Calculations with PBEsol, run in GPAW 26.7.0, supply the volumes per atom of the 13 crystals of space group P6/mmm in the table. The mean atomic mass in the table follows from the formula and not from the calculations.

```
crystal	volume per atom (Å³)	mean atomic mass (u)
KAs4ClO6	17.84	39.19
KAs4BrO6	18.03	42.89
KAs4IO6	18.50	46.81
LuCo3B2	10.33	62.23
WS3	27.35	70.00
TaCo6Ge6	12.58	74.64
LuYRu6C4	12.18	76.53
LaRu3Si2	16.38	83.05
CaPd5	17.55	95.36
KAu5	21.11	170.66
YPt5	17.74	177.38
BaSrAu10	21.37	182.89
LuPt5	17.56	191.73
```

LuCo3B2 has the smallest volume per atom of the set and WS3 the largest, with 10.33 Å³ and 27.35 Å³. We find no clear connection between the mean atomic mass and the volume per atom among these crystals. Down one group of the periodic table, with only one element changing, the volume per atom rises at each step: KAs4ClO6 17.84 Å³, KAs4BrO6 18.03 Å³, KAs4IO6 18.50 Å³. The 3 crystals that contain lutetium have a mean volume per atom of 13.36 Å³, the others one of 18.84 Å³.